Work function, mean nearest-neighbour distance and band gap of films with (001) faces that contain selenium

Below you'll find the work function, mean nearest-neighbour distance and band gap of 18 films with (001) faces that contain selenium. Everything was calculated in VASP 6.6.1 at the PBE level.

```
crystal            crystal structure                    film  work function (eV)  mean nearest-neighbour distance (Å)  band gap (eV)
LaLu2Se3(001)                      –  9 Å, Lu at the surface               3.113                               2.8690           0.00
LaSc2Se3(001)                      –  9 Å, Sc at the surface               3.445                               2.8242           0.00
LaGd2Se3(001)                      –  9 Å, Gd at the surface               2.706                               2.9217           0.00
Ga2In3Te3Se2(001)               C2/m                  13.5 Å               4.226                               2.7576           0.00
PdSe2(001)                      Pa-3                   9.3 Å               4.812                               2.4741           0.00
LaMn2Se3(001)                      –  9 Å, Mn at the surface               4.420                               2.7936           0.00
CuSe2(001)                      Pnnm                   9.5 Å               5.091                               2.4101           0.00
CoSe2(001)                      Pa-3                   8.8 Å               4.644                               2.3789           0.00
Ag2Se(001)                P2_12_12_1                  11.5 Å               4.864                               2.6312           0.00
Pb3Se2S(001)                    Immm                   6.5 Å               4.480                               2.9748           0.00
PdTeSe(001)                     C2/m                  17.3 Å               4.693                               2.5758           0.00
FeCo2Se4(001)                   C2/m                   5.4 Å               5.060                               2.2575           0.00
Sr3La3Se2I10(001)                  –  9 Å, Se at the surface               3.483                               3.1539           0.00
NiAsSe(001)                    P2_13                   8.8 Å               4.796                               2.3779           0.00
ScSe(001)                  rock salt                  10.9 Å               3.275                               2.7152           0.00
KFeSe2(001)                     C2/c                  10.4 Å               4.536                               2.5531           0.00
LaSe(001)                  rock salt                  12.2 Å               2.456                               2.9968           0.00
CdSe(001)                  rock salt                  14.3 Å               5.080                               2.8158           0.00
```

Work function and mean nearest-neighbour distance mostly pull in opposite directions in this table. CdSe(001) and CoSe2(001) don't follow the trend. The work function of CdSe(001) is 5.080 eV, that of CoSe2(001) 4.644 eV, yet CdSe(001) has the larger mean nearest-neighbour distance: 2.8158 Å against 2.3789 Å. There's a further exception with ScSe(001) and Pb3Se2S(001). The work function of Pb3Se2S(001) (4.480 eV) is larger than that of ScSe(001) (3.275 eV), and yet the mean nearest-neighbour distance of Pb3Se2S(001), 2.9748 Å, is larger than that of ScSe(001), 2.7152 Å. FeCo2Se4(001) and CdSe(001) show that matching work function doesn't mean matching mean nearest-neighbour distance: 5.060 eV and 5.080 eV for work function, but 2.2575 Å and 2.8158 Å for mean nearest-neighbour distance.